## Calculated work function and density of states near the Fermi level for films with (110) faces

Below are 14 films with (110) faces with their work function and density of states near the Fermi level. All values were calculated in VASP at the PBEsol level. All crystal structures had first been relaxed with PBE.

\begin{tabular}{lrrrr}
\hline
crystal & crystal structure & film & work function (eV) & DOS within 0.2 eV of the Fermi level (states/eV per atom) \\
\hline
FeRh(110) & CsCl type & 12.8 Å & 4.88 & 0.921 \\
Ta(110) & bcc & 4.7 Å & 4.68 & 1.579 \\
MnAlCoCu(110) & P4mm & 8.3 Å & 4.66 & 0.601 \\
TiRu(110) & CsCl type & 10.9 Å & 4.57 & 0.698 \\
WSi2(110) & I4/mmm & 9.1 Å & 4.43 & 0.531 \\
InSn(110) & P4/mmm & 4.7 Å & 4.34 & 0.715 \\
MoSiGe(110) & I4mm & 4.6 Å & 4.34 & 0.755 \\
TiTaSi4(110) & F222 & 8.3 Å & 4.28 & 0.574 \\
Ti2AlHg(110) & – & 8 Å, Hg at the surface & 4.25 & 1.191 \\
MgIn(110) & P4/mmm & 9.3 Å & 3.98 & 0.455 \\
LaPtGe(110) & I4\_1md & 4.6 Å & 3.13 & 0.578 \\
Na2CdPb(110) & F-43m & 8.0 Å & 3.07 & 0.474 \\
ZrTiN2(110) & P4/mmm & 4.5 Å & 2.52 & 0.564 \\
ZrHfN2(110) & P4/mmm & 6.8 Å & 2.34 & 0.360 \\
\hline
\end{tabular}

The density of states near the Fermi level broadly follows the work function: a larger work function usually comes with a higher density of states near the Fermi level. The trend fails for MnAlCoCu(110) and Ti2AlHg(110). Although the work function of MnAlCoCu(110) is larger (4.66 eV, against 4.25 eV), its density of states near the Fermi level is lower, at 0.601 states/eV per atom against 1.191 states/eV per atom. The same happens with WSi2(110) against LaPtGe(110). WSi2(110) shows the larger work function, 4.43 eV to 3.13 eV, while its density of states near the Fermi level of 0.531 states/eV per atom is lower than the 0.578 states/eV per atom of LaPtGe(110). Of all entries, FeRh(110) shows the largest work function (4.88 eV) and ZrHfN2(110) the smallest (2.34 eV). Ta(110) and MnAlCoCu(110) have nearly the same work function (4.68 eV and 4.66 eV) but clearly different densities of states near the Fermi level (1.579 states/eV per atom and 0.601 states/eV per atom).